## Calculated lattice parameter a and density of states near the Fermi level for crystals with the zinc-blende structure

For 6 crystals with the zinc-blende structure, the lattice parameter a and density of states near the Fermi level were calculated with PBE+D3(BJ) using GPAW, and the results are given below.

| crystal | a (Å) | DOS within 0.2 eV of the Fermi level (states/eV per atom) |
|---|---|---|
| MoN | 4.6105 | 1.0 |
| GaS | 5.8358 | 0.8 |
| ScSe | 5.9648 | 0.7 |
| GaSe | 6.1007 | 0.8 |
| InS | 6.2221 | 0.6 |
| GaBi | 6.3504 | 0.1 |

The lattice parameter a and the density of states near the Fermi level tend to move in opposite directions: a larger lattice parameter a usually goes with a lower density of states near the Fermi level. GaSe goes against this tendency: its lattice parameter a is larger than that of ScSe (6.1007 Å against 5.9648 Å), yet its density of states near the Fermi level is higher (0.8 states/eV per atom against 0.7 states/eV per atom). MoN has the highest density of states near the Fermi level in the table, 1.0 states/eV per atom, and GaBi has the lowest, 0.1 states/eV per atom.